## The Poisson's ratio and volume per atom of crystals that contain zinc

The table lists the calculated Poisson's ratio and volume per atom of 12 crystals that contain zinc, obtained at the SevenNet-0+D3(BJ) level with SevenNet 0.13.0.

```
crystal         structure  Poisson's ratio  volume per atom (Å³)
Zn4SiSnO8           F-43m           0.3821                  10.9
Zn2Cd2SeS3            R3m           0.3750                  23.0
MgZnSn2O6              Pm           0.3750                  12.0
Mg2Zn3Cd2Se7          R3m           0.3695                  25.3
MgZnSiO4               Cm           0.3605                  11.2
ZnSe          zinc blende           0.3458                  22.7
MgZnIn4O8           F-43m           0.3434                  13.0
MgHf2ZnO6              R3           0.3327                  11.5
Sr2ZnBiP           P2_1/m           0.3138                  30.3
ZnCdCl4              P2/m           0.2940                  23.6
Zn4Si3GeN8             P1           0.2848                  10.6
MgZnCl4              P2/m           0.2762                  22.0
```

The Poisson's ratios did not follow the volumes per atom in any evident way.